Calculations with PBEsol in Quantum ESPRESSO give the volume per atom and formation energy for each of the 10 crystals of three elements in the table.

```
crystal            volume per atom (Å³)  formation energy (eV/atom)
MnFe2Ni3 (P2/m)                   10.79                       -0.01
Ni3Sn2Sb2 (Cm)                    17.77                       -0.24
NbMnAs2 (P-3m1)                   15.87                       -0.45
Li2AuGe (F-43m)                   14.50                       -0.51
La2MgGe2 (P4/mbm)                 25.19                       -0.79
ZnCdO2 (P4/mmm)                   11.55                       -1.10
CaCoCl5 (C2/c)                    22.05                       -1.31
Ti2CrN3 (P-3m1)                    8.98                       -1.49
MgSnO2 (P-4m2)                    15.27                       -1.67
YNbO4 (Cmmm)                      13.09                       -3.11
```

The volume per atom does not rise or fall with the formation energy in any consistent manner here. The volume per atom ranges from 8.98 Å³ for Ti2CrN3 to 25.19 Å³ for La2MgGe2.